Crystals that contain oxygen and their calculated effective hole mass, volume per atom and density

Calculations with rev-vdW-DF2 in VASP give the effective hole mass, volume per atom and density listed below for 15 crystals that contain oxygen.

| crystal | structure | hole mass (mₑ) | volume per atom (Å³) | density (g/cm³) |
|---|---|---|---|---|
| TiZn2GeO6 | R3 | 2.8 | 10.05 | 5.7 |
| Ge2H2O3 | R-3 | 2.7 | 13.55 | 3.4 |
| ZrMo2O8 | C2/m | 2.4 | 15.04 | 4.1 |
| CdMoTeO6 | P-42_1m | 1.8 | 14.14 | 5.6 |
| LaScO3 | P-6m2 | 1.6 | 18.65 | 4.1 |
| Sn3PbO4 | Cm | 1.1 | 18.19 | 7.2 |
| ZnSnO2 | Imma | 1.1 | 17.26 | 5.2 |
| LiSbO2 | P4mm | 1.0 | 14.61 | 4.6 |
| SnO | Pmn2_1 | 0.9 | 19.04 | 5.9 |
| SnO | Cmce | 0.9 | 17.98 | 6.2 |
| MgGeO2 | C2/m | 0.7 | 12.20 | 4.4 |
| ZnSnO2 | Cmc2_1 | 0.6 | 13.77 | 6.5 |
| ZrHf2Pb3O9 | P4mm | 0.6 | 14.38 | 9.3 |
| WMoO4 | P-6m2 | 0.5 | 11.53 | 8.3 |
| PbTiO3 | P4mm | 0.5 | 12.78 | 7.9 |

Although the density of TiZn2GeO6 (5.7 g/cm³) is close to that of CdMoTeO6 (5.6 g/cm³), their effective hole mass differs clearly: 2.8 mₑ against 1.8 mₑ. On the whole, a higher density goes together with a smaller effective hole mass in this table. One exception concerns Sn3PbO4 and MgGeO2. The density is higher for Sn3PbO4 (7.2 g/cm³) than for MgGeO2 (4.4 g/cm³), while the effective hole mass of Sn3PbO4, at 1.1 mₑ, is larger than that of MgGeO2, at 0.7 mₑ.